## Comparison of maximum gap near the Fermi level, substitution energy and change in volume per atom across point defects in crystals that contain molybdenum

For 7 point defects in crystals that contain molybdenum, we calculated the maximum gap near the Fermi level, substitution energy and change in volume per atom with LDA in CP2K, and the results are collected below.

| crystal | crystal structure | defect | max. gap near the Fermi level (eV) | substitution energy (eV) | change in volume (%) |
|---|---|---|---|---|---|
| Mo4Te5S3 | Pm | Br-doped, cell of 24 atoms | 0.3 | 1.343 | 0.7 |
| Mo2Te3Se | P3m1 | As-doped, cell of 24 atoms | 0.3 | 0.516 | -2.5 |
| MoSe2 | P6_3/mmc | Mg-doped, cell of 24 atoms | 0.3 | 3.321 | 1.3 |
| MoTeSe | P-6m2 | Br-doped, cell of 24 atoms | 0.4 | 0.771 | 0.6 |
| Mo2TeSe3 | P3m1 | Sb-doped, −1.5% biaxial strain in the (0001) plane, cell of 54 atoms | 0.5 | 1.854 | -0.5 |
| MoTeS | Cm | V-doped, cell of 27 atoms | 0.5 | -0.146 | -1.5 |
| MoSeS | C2/m | Te-doped, cell of 24 atoms | 0.7 | 1.544 | 3.1 |

The substitution energy ranges from -0.146 eV for V-doped MoTeS up to 3.321 eV for Mg-doped MoSe2. A higher substitution energy tends to go with a larger change in volume per atom, although not in every case. This does not hold for Sb-doped Mo2TeSe3 and Br-doped Mo4Te5S3. The substitution energy of Sb-doped Mo2TeSe3 is higher (1.854 eV against 1.343 eV), but its change in volume per atom of -0.5 % is smaller than the 0.7 % of Br-doped Mo4Te5S3. These are neutral defects. Their energies assume that atoms are exchanged with the pure elements.